### Computed maximum shift of a host atom, outward shift of the neighbours and maximum atomic spin moment of iron vacancies

For 14 iron vacancies, the table gives the maximum shift of a host atom, outward shift of the neighbours and maximum atomic spin moment. The values come from calculations with PBEsol, carried out in VASP 6.6.1.

```
crystal     crystal structure                                                                 defect  max. shift of a host atom (Å)  mean outward shift of neighbours (Å)  max. spin moment of an atom (μB)
Fe3CoB4                  Amm2                             Fe vacancy (site 1 of 2), cell of 23 atoms                          0.071                                 −0.03                             1.008
La2AlFeO6                 R-3                                           Fe vacancy, cell of 39 atoms                          0.152                                  0.10                             1.673
Fe4SbAs                  P4mm             Fe vacancy (next to 4 As, 4 Fe and 1 Sb), cell of 23 atoms                          0.212                                 −0.04                             2.432
FeNi                   P4/mmm  Fe vacancy, −4.5% biaxial strain in the (001) plane, cell of 31 atoms                          0.125                                 −0.04                             2.592
Na2ZnFeAs2              P-4m2                                           Fe vacancy, cell of 23 atoms                          0.089                                 −0.01                             2.660
FeCo                   P4/mmm  Fe vacancy, −3.6% biaxial strain in the (001) plane, cell of 31 atoms                          0.039                                 −0.03                             2.684
InFeO3               P6_3/mmc                                           Fe vacancy, cell of 29 atoms                          0.403                                  0.29                             2.714
FeCo2Si               Heusler                                           Fe vacancy, cell of 31 atoms                          0.044                                  0.00                             2.762
FePt                   P4/mmm                                           Fe vacancy, cell of 31 atoms                          0.039                                 −0.02                             2.945
ZnFe5O8                 F-43m                             Fe vacancy (4-fold site), cell of 27 atoms                          0.321                                  0.31                             3.386
CrFeO3                    R32                                           Fe vacancy, cell of 39 atoms                          0.247                                  0.10                             3.556
TiFe2PbO6                  R3                             Fe vacancy (site 1 of 2), cell of 39 atoms                          0.481                                  0.26                             3.654
BiFeO3                    R3c                                           Fe vacancy, cell of 29 atoms                          0.246                                  0.20                             3.675
FeSbO3                    R3c                                           Fe vacancy, cell of 29 atoms                          0.687                                  0.28                             3.730
```

As a rule, a larger maximum atomic spin moment goes with a larger outward shift of the neighbours, though the rule need not hold for every pair. Compare the Fe vacancy in FeCo with the Fe vacancy in La2AlFeO6. The maximum atomic spin moment is 2.684 μB for the Fe vacancy in FeCo and 1.673 μB for the Fe vacancy in La2AlFeO6. The outward shift of the neighbours, however, is −0.03 Å for the Fe vacancy in FeCo and 0.10 Å for the Fe vacancy in La2AlFeO6, so it is smaller for the Fe vacancy in FeCo. Averaged over the 3 crystals that contain cobalt, the maximum atomic spin moment is 2.151 μB. For the remaining crystals the mean is 3.002 μB.